Below are 10 crystals that contain arsenic with their elastic constant C44, bulk modulus and effective electron mass. We computed them with r2SCAN, using VASP 6.6.1.

```
crystal        structure  C44 (GPa)  bulk modulus (GPa)  electron mass (mₑ)
Ga2BAsP2           I-4m2      78.26              100.11               0.332
MgAs2O6          P-42_1m      93.79              175.33               0.261
MgHgGe2As4           I-4      41.43               61.32               0.030
AlIn2As3           I-4m2      43.34               63.90               0.056
BAs          zinc blende     157.35              142.28               0.288
Al4AsP3            P-43m      65.24               87.29               0.301
Al4GaSb2As3        I-4m2      50.11               66.81               0.185
Al2BAsP2           I-4m2      70.07              100.16               0.339
PbAs2O6            P-31m      47.02              131.35               0.367
Al4SbAsP2          P-42m      56.22               76.13               0.240
```

The bulk modulus is highest for MgAs2O6, with 175.33 GPa, and lowest for MgHgGe2As4, with 61.32 GPa. Where the elastic constant C44 is higher, the bulk modulus is usually higher too.

Compare Al4AsP3 and PbAs2O6. Al4AsP3 has a higher elastic constant C44 (65.24 GPa, against 47.02 GPa for PbAs2O6), but a lower bulk modulus (87.29 GPa, against 131.35 GPa). The 5 crystals that contain aluminium have a mean bulk modulus of 78.86 GPa. For the others, the mean is 122.08 GPa. Calculations like these cannot tell whether each crystal can be made. Some of them exist only on paper.